Comparison of crystals of space group R-3 by calculated lattice parameter c, mean nearest-neighbour distance and basal-plane lattice thermal conductivity at 300 K

The table reports lattice parameter c, mean nearest-neighbour distance and basal-plane lattice thermal conductivity at 300 K for 12 crystals of space group R-3. These values were not measured but calculated, with PET-OMat-S in UPET.

```
crystal,c (Å),mean nearest-neighbour distance (Å),basal-plane lattice thermal conductivity at 300 K (W/(m K))
CsAlC2O6,20.410,1.5362,3.6
RbAlC2O6,19.144,1.5190,4.5
KTaO3,18.175,2.0968,4.5
KAlC2O6,18.168,1.5049,6.4
CaCdC2O6,16.917,1.5121,3.2
CaZnC2O6,16.265,1.4923,3.2
CdSnO3,15.295,2.1189,6.2
CdGeO3,15.268,1.9797,6.5
CdTiO3,15.116,1.9652,4.4
MgSnO3,14.281,2.0650,10.4
MgTiO3,14.030,1.9156,9.1
MgSiO3,13.724,1.8303,22.3
```

Along the series KAlC2O6 6.4 W/(m K), RbAlC2O6 4.5 W/(m K), CsAlC2O6 3.6 W/(m K), in which one element is replaced by the next member of its group, the basal-plane lattice thermal conductivity at 300 K falls at each step. An inverse relation between basal-plane lattice thermal conductivity at 300 K and lattice parameter c is seen: the crystals with a higher basal-plane lattice thermal conductivity at 300 K mostly show a smaller lattice parameter c. An exception to this tendency is provided by RbAlC2O6 and CaZnC2O6: RbAlC2O6 has the higher basal-plane lattice thermal conductivity at 300 K of the two (4.5 W/(m K) against 3.2 W/(m K)), yet its lattice parameter c (19.144 Å) is larger than that of CaZnC2O6 (16.265 Å). The tendency is also broken by KAlC2O6 and CdTiO3. The basal-plane lattice thermal conductivity at 300 K of KAlC2O6 (6.4 W/(m K)) is higher than that of CdTiO3 (4.4 W/(m K)), but the lattice parameter c of KAlC2O6 (18.168 Å) is larger than the 15.116 Å reported for CdTiO3. A mean basal-plane lattice thermal conductivity at 300 K of 13.9 W/(m K) is obtained for the 3 crystals that contain magnesium, and one of 4.7 W/(m K) for the rest.